## Exercise: comparing volume per atom, density and formation energy across crystals that contain tin

Here we look at 9 crystals that contain tin. Their volume per atom, density and formation energy were calculated with revPBE, using VASP 6.6.1, and are collected in the table.

```
crystal    structure  volume per atom (Å³)  density (g/cm³)  formation energy (eV/atom)
Sr2HfSnO6      Fm-3m                14.276            6.612                       −2.63
GeSnO4        P2_1/c                11.372            6.214                       −1.44
Ge2Sn3Pb        P3m1                34.530            5.679                        0.15
SiGe2Sn3        P3m1                30.212            4.850                        0.11
Si2Ge3Sn        C222                24.920            4.362                        0.07
Si2Ge3Sn       I-4m2                24.962            4.355                        0.08
Si3SnC4         Amm2                12.025            4.333                        0.10
Zn5SnS6         P3m1                22.564            3.913                       −0.63
SnSiO4            C2                18.845            3.096                       −1.93
```

Crystals with a larger volume per atom mostly have a higher formation energy as well. A case that runs against it is Zn5SnS6, whose volume per atom of 22.564 Å³ exceeds the 12.025 Å³ of Si3SnC4, while its formation energy of −0.63 eV/atom is lower than the value for Si3SnC4, 0.10 eV/atom. Another exception is found when we compare Sr2HfSnO6 with GeSnO4. The volume per atom of Sr2HfSnO6 is larger, 14.276 Å³ against 11.372 Å³, but its formation energy is lower: −2.63 eV/atom for Sr2HfSnO6 and −1.44 eV/atom for GeSnO4.